The following table contains calculated values of volume per atom and band gap for 8 crystals of space group P2_1. The calculations were carried out in the unnamed code with PBE. The mean atomic mass in the table is not a result of the calculations. It follows directly from the formula.

```
crystal  volume per atom (Å³)  band gap (eV)  mean atomic mass (u)
C                         5.7            4.5                    12
BeH2                      8.7            5.8                     4
HfO2                     12.1            3.9                    70
MgO                      12.2            3.4                    20
Hf2O3                    13.4            0.0                    81
Sc2NF3                   13.8            3.0                    27
BeCdS4                   19.0            1.7                    42
Bi2Te2O                  29.6            0.9                   138
```

The smallest band gap in this set, 0.0 eV, belongs to Hf2O3, and the largest band gap, 5.8 eV, belongs to BeH2. It can be seen that mean atomic mass and band gap mostly run in opposite directions: the crystals with a higher mean atomic mass usually have a smaller band gap. An exception to this tendency is formed by HfO2 and Sc2NF3. The mean atomic mass of HfO2 is higher (70 u against 27 u), yet its band gap (3.9 eV) is larger than that of Sc2NF3 (3.0 eV). The table can be split into the 4 crystals that contain oxygen and the rest. The mean band gap is 2.0 eV for the first group and 3.8 eV for the second.